### Exercise on crystals that contain silicon: density and Poisson's ratio

We start from 8 crystals that contain silicon. For each of them the table gives the density and Poisson's ratio, calculated at the MACE-MPA-0 level with MACE.

\begin{tabular}{lrrr}
\hline
crystal & structure & density (g/cm³) & Poisson's ratio \\
\hline
SiGeO4 & Cmmm & 5.1 & 0.22 \\
TiTa2Si4Ge2 & C2 & 8.3 & 0.23 \\
Si13Ge & R3m & 2.5 & 0.26 \\
Co2Ni2SiGe3 & Pm & 7.6 & 0.31 \\
ZrSi3Ge2C2 & Cm & 4.8 & 0.33 \\
Pt2SiGe & Pmc2\_1 & 12.8 & 0.36 \\
ZnSiSb2 & R3m & 4.9 & 0.36 \\
Si4GeSnC2 & I-4 & 4.2 & 0.38 \\
\hline
\end{tabular}

No crystal in the table exceeds Si4GeSnC2 in Poisson's ratio (0.38), and none falls below SiGeO4 (0.22). We looked for a link between the Poisson's ratio and the density in this table and found none that is clear.